## Table of crystals that contain hafnium with their computed band gaps

What you see in the table are the band gaps of 10 crystals that contain hafnium, calculated with r2SCAN using GPAW. We took the structures as relaxed with PBE and did not relax them again. Unlike the other columns, the mean atomic mass is fixed by the formula alone.

| crystal | band gap (eV) | mean atomic mass (u) |
|---|---|---|
| HfTiSi2 (P2_1/m) | 0.00 | 70.63 |
| Zr2HfC3 (I4/mmm) | 0.00 | 66.16 |
| HfTiSi4 (Amm2) | 0.00 | 56.45 |
| HfSi (Pnma) | 0.00 | 103.29 |
| BaHfMoO6 (F-43m) | 1.65 | 56.42 |
| Sr2HfTiO6 (P4/mmm) | 2.20 | 49.76 |
| HfSi3O8 (P2/m) | 2.38 | 32.56 |
| HfSiO4 (I4_1md) | 3.91 | 45.10 |
| MgHf2ZnO6 (R3) | 4.74 | 54.27 |
| MgHfO3 (R-3) | 5.62 | 50.16 |

The band gap and the mean atomic mass mostly pull in opposite directions here. Where the band gap is larger, the mean atomic mass is usually lower. MgHfO3 and HfSi3O8 go against the trend. MgHfO3 has the larger band gap of the two (5.62 eV versus 2.38 eV), but its mean atomic mass of 50.16 u is higher than the 32.56 u we get for HfSi3O8. A quick split helps here: the 6 crystals that contain oxygen come to 3.42 eV in mean band gap, the others to 0.00 eV. These results say nothing about whether every crystal here can be made. Some are known only on paper.